Calculated Young's modulus, minimum optical phonon frequency and elastic constant C12 of crystals of space group P3m1

We calculated the Young's modulus, minimum optical phonon frequency and elastic constant C12 of 9 crystals of space group P3m1 with PBEsol, using the unnamed plane-wave code, and the results are listed below.

| crystal | Young's modulus (GPa) | min. optical phonon at Γ (cm⁻¹) | C12 (GPa) |
|---|---|---|---|
| Al2InSbP2 | 86.42 | 44.79 | 43.2 |
| Si5PbC6 | 336.57 | 68.26 | 112.0 |
| AlCuPt | 160.35 | 86.58 | 128.0 |
| ZrHfNb2N4 | 427.42 | 101.33 | 168.5 |
| TaWSiC | 311.54 | 134.52 | 215.5 |
| TaMo2CN2 | 545.05 | 148.31 | 191.8 |
| AlGaCO | 151.68 | 154.43 | 153.7 |
| TaWCN | 641.99 | 163.08 | 236.1 |
| TiTaMo | 168.95 | 164.48 | 178.6 |

Among these crystals, TiTaMo has the highest minimum optical phonon frequency (164.48 cm⁻¹) and Al2InSbP2 the lowest (44.79 cm⁻¹). If you compare pairs of crystals, the one with the higher elastic constant C12 mostly also has the higher minimum optical phonon frequency. Compare TaWSiC with AlGaCO: TaWSiC has a higher elastic constant C12 (215.5 GPa versus 153.7 GPa), and still its minimum optical phonon frequency of 134.52 cm⁻¹ is lower than the 154.43 cm⁻¹ of AlGaCO. The mean minimum optical phonon frequency is 152.60 cm⁻¹ for the 4 crystals that contain tantalum and 91.08 cm⁻¹ for all others. Some of these crystals exist only on paper, and calculations of this kind do not show whether they can be made.